**A survey of minimum direct gap and ionisation energy in films with (001) faces**

For 8 films with (001) faces we collect here the minimum direct gap and ionisation energy, obtained from calculations with WC in SIESTA 5.4.2. The geometries used here come from an earlier relaxation with PBE.

| crystal | crystal structure | film | minimum direct gap (eV) | ionisation energy (eV) |
|---|---|---|---|---|
| Na4SnS4(001) | P-42_1c | 3.5 Å | 2.225 | 5.4 |
| TiO2(001) | Pnma | 4.5 Å | 2.034 | 6.0 |
| K2Au2GeSe4(001) | Fddd | 11.8 Å | 1.619 | 4.7 |
| ZnSnO3(001) | C2/m | 15.3 Å | 1.610 | 7.6 |
| Mg2ZnO3(001) | Immm | 9.1 Å | 1.460 | 4.2 |
| In2WO6(001) | P4_2/mnm | 9.6 Å | 1.288 | 4.8 |
| SrCuO2(001) | Cmcm | 4.0 Å | 0.459 | 4.0 |
| YN(001) | rock salt | 7.4 Å | 0.250 | 2.9 |

- There is a general tendency for the ionisation energy to be higher where the minimum direct gap is larger.
- The tendency breaks down for Na4SnS4(001) and ZnSnO3(001): Na4SnS4(001) has the larger minimum direct gap of the two (2.225 eV against 1.610 eV), yet its ionisation energy (5.4 eV) is lower than that of ZnSnO3(001) (7.6 eV).
- Of the crystals in the table, Na4SnS4(001) has the largest minimum direct gap, at 2.225 eV, and YN(001) the smallest, at 0.250 eV.